Calculated electron affinity, band gap and ionisation energy for 8 single layers. Method r2SCAN, program GPAW 26.7.0. Relaxation was done separately, with LDA.

```
crystal   electron affinity (eV)  band gap (eV)  ionisation energy (eV)
HfSnS4                     6.153            0.7                     6.8
GaSBr                      4.718            1.8                     6.5
ZrSnS4                     6.211            0.6                     6.8
ZnCd3I8                    3.608            2.8                     6.4
SnO                        2.994            2.7                     5.7
WMoS4                      4.028            2.0                     6.0
Sc2TeSe2                   4.603            1.3                     5.9
Sc2SnTe4                   4.526            0.6                     5.1
```

4 crystals contain tin. Their mean band gap is 1.1 eV, against 2.0 eV for the rest. In most rows a larger band gap goes with a smaller electron affinity. Exception: GaSBr has the larger band gap (1.8 eV vs 0.6 eV for Sc2SnTe4), but its electron affinity is larger (4.718 eV vs 4.526 eV).